# Layer spacing, energy above the bulk and mean nearest-neighbour distance of sheets that contain selenium

For 7 sheets that contain selenium, the table gives the layer spacing, energy above the bulk and mean nearest-neighbour distance as calculated with PET-MAD-S 1.6+D3(BJ) using UPET 0.3.1.

```
crystal          form  layer spacing (Å)  energy above the bulk (J/m²)  mean nearest-neighbour distance (Å)
SiSeS        2 layers              5.929                         0.384                                2.369
In3Se2S      2 layers              8.338                         0.313                                2.584
ZrPtSn2Se8   2 layers              6.115                         0.328                                2.606
Sn4Se5S3     3 layers              6.100                         0.312                                2.635
Sb2TeSe2     2 layers              9.852                         0.383                                2.902
Bi3SbTe3Se3  2 layers             10.069                         0.341                                2.923
Bi2TeSe2     3 layers              9.883                         0.346                                2.933
```

At 0.384 J/m², the energy above the bulk of SiSeS is the highest in the table. That of Sn4Se5S3, at 0.312 J/m², is the lowest. Sorting the table by energy above the bulk leaves the layer spacing without a clear pattern. With almost equal energy above the bulk, 0.384 J/m² for SiSeS and 0.383 J/m² for Sb2TeSe2, the two differ clearly in layer spacing: 5.929 Å against 9.852 Å.